Maximum shift of a host atom and outward shift of the neighbours of point defects in crystals that contain germanium

For 14 point defects in crystals that contain germanium, the maximum shift of a host atom and outward shift of the neighbours were calculated with tblite 0.8.0 at the GFN1-xTB level and are given in the table.

```
crystal    crystal structure                                                       defect  max. shift of a host atom (Å)  mean outward shift of neighbours (Å)
GeSn3                   P2/m  Ge-on-Sn antisite (next to 2 Ge and 2 Sn), cell of 32 atoms                            0.2                                 −0.14
SiGeSn                  P3m1  Si-on-Sn antisite (next to 1 Ge and 3 Si), cell of 24 atoms                            0.2                                 −0.19
SiGe4Sn                 P3m1                          Sn-on-Si antisite, cell of 54 atoms                            0.2                                  0.17
SiGe2C3                   Cm             Si-on-C antisite (site 3 of 3), cell of 36 atoms                            0.3                                  0.27
Si6Ge5C                 Pmm2             C-on-Si antisite (site 4 of 4), cell of 48 atoms                            0.4                                 −0.29
Si3GeSnC3               P3m1                                 Ge vacancy, cell of 31 atoms                            0.5                                 −0.40
TaSi5Ge6               P-4m2            Si-on-Ge antisite (site 1 of 3), cell of 24 atoms                            0.6                                 −0.05
Si4Ge3Sn                  Cm   Si vacancy (next to 1 Ge, 1 Si and 2 Sn), cell of 31 atoms                            0.7                                 −0.55
Si5Ge3Sn2                 Cm                   Si vacancy (site 1 of 5), cell of 29 atoms                            1.8                                 −0.46
SiGe2Sn                   Cm                   Sn vacancy (site 2 of 3), cell of 35 atoms                            2.2                                 −0.73
Si3Ge2Sn                Imm2                  Ge vacancy (next to 4 Si), cell of 29 atoms                            2.4                                 −0.66
Si10GeSn                  Cm                  Si vacancy (site 7 of 10), cell of 23 atoms                            2.5                                 −0.61
Si3Ge7                   R3m                   Ge vacancy (site 1 of 7), cell of 39 atoms                            2.6                                 −0.67
SiGe3Sn2                P3m1         Ge vacancy (next to 1 Ge and 3 Si), cell of 23 atoms                            2.6                                 −0.67
```

Of all crystals in the table, the Si-on-C antisite in SiGe2C3 has the largest outward shift of the neighbours, at 0.27 Å. The Sn vacancy in SiGe2Sn has the smallest, at −0.73 Å. Crystals with a larger outward shift of the neighbours mostly have a smaller maximum shift of a host atom. The Si-on-C antisite in SiGe2C3 has a larger outward shift of the neighbours than the Ge-on-Sn antisite in GeSn3 (0.27 Å against −0.14 Å), but its maximum shift of a host atom is larger (0.3 Å against 0.2 Å).